**Crystals that contain scandium, calculated effective electron mass, mean nearest-neighbour distance, Poisson's ratio and Young's modulus**

Below are the effective electron mass, mean nearest-neighbour distance, Poisson's ratio and Young's modulus of 11 crystals that contain scandium. The values come from PBEsol calculations done in the unnamed code, not from measurement.

| crystal | structure | electron mass (mₑ) | mean nearest-neighbour distance (Å) | Poisson's ratio | Young's modulus (GPa) |
|---|---|---|---|---|---|
| Sc2TaNbO8 | P2 | 1.996 | 1.95 | 0.328 | 185.8 |
| Sc3AlN4 | Pm | 0.507 | 2.04 | 0.324 | 178.6 |
| Sc3Al3Ga2In3BN12 | P3 | 0.228 | 1.90 | 0.322 | 179.9 |
| Sc5GaN6 | P-6m2 | 0.510 | 2.11 | 0.321 | 184.2 |
| YSc2InO6 | R3 | 0.530 | 2.10 | 0.321 | 180.9 |
| ScTaO4 | Pnc2 | 1.381 | 1.95 | 0.319 | 196.6 |
| Lu2ScAlO6 | P-6m2 | 0.848 | 2.00 | 0.306 | 208.1 |
| LuScAs2O8 | I-4m2 | 0.474 | 1.78 | 0.303 | 176.1 |
| Sc3Ga2InN6 | Cm | 0.459 | 2.17 | 0.270 | 284.7 |
| YSc2In2N5 | P-1 | 0.444 | 2.26 | 0.254 | 274.8 |
| Sc2InN3 | P-3m1 | 0.509 | 2.25 | 0.244 | 311.4 |

The Young's modulus and the mean nearest-neighbour distance broadly follow each other in this table: where one is higher, the other is mostly larger. Against the tendency, the mean nearest-neighbour distance of ScTaO4 is smaller than that of YSc2InO6 (1.95 Å against 2.10 Å), even though ScTaO4 has the higher Young's modulus (196.6 GPa against 180.9 GPa).